We begin with a table of 7 films with (110) faces and their minimum direct gap, electron affinity and ionisation energy. The values come from calculations with PBEsol, carried out in Quantum ESPRESSO. These calculations start from structures that had been relaxed with r2SCAN, not with the method used for the values themselves.

| crystal | crystal structure | film | minimum direct gap (eV) | electron affinity (eV) | ionisation energy (eV) |
|---|---|---|---|---|---|
| NaH(110) | rock salt | 6.8 Å | 3.6 | 1.35 | 4.2 |
| SrC2(110) | I4/mmm | 5.8 Å | 2.5 | 2.78 | 4.6 |
| AlSb(110) | zinc blende | 11.0 Å | 1.2 | 4.34 | 4.9 |
| AlAs(110) | zinc blende | 10.0 Å | 1.3 | 4.56 | 5.3 |
| NaNO2(110) | Imm2 | 15.2 Å | 2.4 | 3.33 | 5.7 |
| BeS(110) | zinc blende | 5.2 Å | 2.4 | 4.37 | 6.5 |
| SiO2(110) | C222_1 | 8.8 Å | 2.8 | 4.25 | 7.0 |

Among the crystals in the table, NaH(110) has the largest minimum direct gap (3.6 eV), and AlSb(110) has the smallest minimum direct gap (1.2 eV). Crystals with a larger electron affinity tend to have a smaller minimum direct gap. The tendency is not without exceptions. Compare AlAs(110) with AlSb(110): the electron affinity of AlAs(110), 4.56 eV, is larger than the 4.34 eV of AlSb(110), and yet the minimum direct gap of AlAs(110), 1.3 eV, is larger than that of AlSb(110), 1.2 eV.